The table lists the substitution energy, change in volume per atom and maximum gap near the Fermi level of 8 point defects in crystals that contain barium, calculated with LDA in VASP.

```json
[
  {"crystal": "BaZrO3", "crystal structure": "cubic perovskite", "defect": "Hf-doped, cell of 35 atoms", "substitution energy (eV)": -0.5, "change in volume (%)": -0.35, "max. gap near the Fermi level (eV)": 3.16},
  {"crystal": "BaY2O4", "crystal structure": "spinel", "defect": "Cs-doped, cell of 56 atoms", "substitution energy (eV)": 5.0, "change in volume (%)": 0.76, "max. gap near the Fermi level (eV)": 3.26},
  {"crystal": "BaCdAsF", "crystal structure": "P4/nmm", "defect": "Cu-doped, cell of 32 atoms", "substitution energy (eV)": 0.7, "change in volume (%)": -1.48, "max. gap near the Fermi level (eV)": 0.82},
  {"crystal": "Ba2SrSn3O9", "crystal structure": "P-3m1", "defect": "Cl-doped, cell of 30 atoms", "substitution energy (eV)": 3.2, "change in volume (%)": 5.98, "max. gap near the Fermi level (eV)": 0.61},
  {"crystal": "BaTiO3", "crystal structure": "cubic perovskite", "defect": "Sn-doped, cell of 40 atoms", "substitution energy (eV)": 4.7, "change in volume (%)": 1.46, "max. gap near the Fermi level (eV)": 1.87},
  {"crystal": "BaSnO3", "crystal structure": "cubic perovskite", "defect": "F-doped, cell of 40 atoms", "substitution energy (eV)": -0.2, "change in volume (%)": 2.11, "max. gap near the Fermi level (eV)": 0.81},
  {"crystal": "Ba2ScNbO6", "crystal structure": "Fm-3m", "defect": "K-doped, cell of 30 atoms", "substitution energy (eV)": 4.4, "change in volume (%)": -0.36, "max. gap near the Fermi level (eV)": 2.73},
  {"crystal": "Ba3W2O9", "crystal structure": "R-3c", "defect": "Sr-doped, cell of 28 atoms", "substitution energy (eV)": 0.2, "change in volume (%)": -1.58, "max. gap near the Fermi level (eV)": 3.37}
]
```

- The change in volume per atom ranges from -1.58 % for Sr-doped Ba3W2O9 to 5.98 % for Cl-doped Ba2SrSn3O9.
- As a tendency, the maximum gap near the Fermi level is smaller in those crystals whose change in volume per atom is larger.
- Cs-doped BaY2O4 and Cu-doped BaCdAsF go against this tendency: Cs-doped BaY2O4 has the larger change in volume per atom of the two (0.76 % against -1.48 %), yet its maximum gap near the Fermi level, 3.26 eV, is larger than that of Cu-doped BaCdAsF, 0.82 eV.